Table of volume per atom and density for crystals of space group P6/mmm

Below are 7 crystals of space group P6/mmm. The volume per atom and density in the table come from PBE calculations run in VASP. The calculations do not produce the mean atomic mass. It is taken from the formula. Volumes from PBE usually come out slightly larger than measured ones, which makes the densities slightly too low.

| crystal | mean atomic mass (u) | volume per atom (Å³) | density (g/cm³) |
|---|---|---|---|
| MoSb2C3 | 63 | 15.1 | 6.9 |
| AuOs2 | 192 | 15.8 | 20.2 |
| In3PN2 | 67 | 17.2 | 6.5 |
| GaAs5 | 74 | 20.7 | 5.9 |
| Dy3O2 | 104 | 22.4 | 7.7 |
| BaP | 84 | 42.9 | 3.3 |
| Cs4ErTe | 138 | 54.1 | 4.2 |

Of all entries, Cs4ErTe has the largest volume per atom (54.1 Å³), while the volume per atom of MoSb2C3 is smallest (15.1 Å³). The density and the volume per atom tend to move in opposite directions in this table. Dy3O2 has a higher density than In3PN2 (7.7 g/cm³ vs. 6.5 g/cm³), yet the volume per atom of Dy3O2 is larger: 22.4 Å³ vs. 17.2 Å³. Dy3O2 is denser than In3PN2 even though it has the larger volume per atom. The reason is the mean atomic mass: 104 u for Dy3O2 against 67 u for In3PN2. Density is mean atomic mass divided by volume per atom, so the heavier atoms more than make up for the extra volume.